### Crystals of space group R3m: maximum atomic spin moment and density of states near the Fermi level

Listed below are 8 crystals of space group R3m together with their maximum atomic spin moment and density of states near the Fermi level, each obtained from an SCAN calculation in VASP. The crystal structures were relaxed beforehand with PBE, a different method from the one used for the values here.

\begin{tabular}{lrr}
\hline
crystal & max. spin moment of an atom (μB) & DOS within 0.2 eV of the Fermi level (states/eV per atom) \\
\hline
Mn2NiCuSb2 & 4.2 & 0.2 \\
Mn2CoCuSb2 & 4.0 & 0.3 \\
Mn2FeCuSb2 & 4.0 & 0.6 \\
FeAuSe2 & 3.5 & 0.8 \\
FeAgSeO & 3.7 & 0.7 \\
FeAgTeO & 3.8 & 0.5 \\
HfCrCN & 2.7 & 0.2 \\
Zr2HfCrN4 & 2.3 & 0.3 \\
\hline
\end{tabular}

In this table the density of states near the Fermi level and the maximum atomic spin moment vary without any obvious connection to one another. Among the crystals that contain iron, 4 in all, the mean density of states near the Fermi level comes to 0.7 states/eV per atom, whereas the other entries give a mean of 0.2 states/eV per atom.